Density and mean nearest-neighbour distance were calculated for 10 crystals of three elements with vdW-DF-C09 in SIESTA and are collected below. Note on mean atomic mass: derived from the formula only.

| crystal | structure | mean atomic mass (u) | density (g/cm³) | mean nearest-neighbour distance (Å) |
|---|---|---|---|---|
| W3MoO12 | P4mm | 52.5 | 6.258 | 1.827 |
| VWO4 | I-4m2 | 49.8 | 8.095 | 1.937 |
| GeSnO2 | I4mm | 55.8 | 5.818 | 2.138 |
| W3Mo5N8 | P-3m1 | 71.5 | 11.881 | 2.154 |
| SrZrO3 | P4/mbm | 45.4 | 5.435 | 2.194 |
| BaPbO3 | cubic perovskite | 78.5 | 8.045 | 2.343 |
| PdIrGe | Pm | 123.8 | 13.676 | 2.482 |
| Co5CuTe8 | F-43m | 98.5 | 7.697 | 2.485 |
| GeSnS2 | Pmc2_1 | 63.9 | 4.831 | 2.524 |
| CaPb3Se4 | Pm-3m | 122.2 | 7.172 | 3.047 |

In most rows a higher mean atomic mass goes with a larger mean nearest-neighbour distance. Exception: W3MoO12 has the higher mean atomic mass (52.5 u vs 45.4 u for SrZrO3), but its mean nearest-neighbour distance is smaller (1.827 Å vs 2.194 Å). CaPb3Se4 has the largest mean nearest-neighbour distance in the table, 3.047 Å. W3MoO12 has the smallest, 1.827 Å.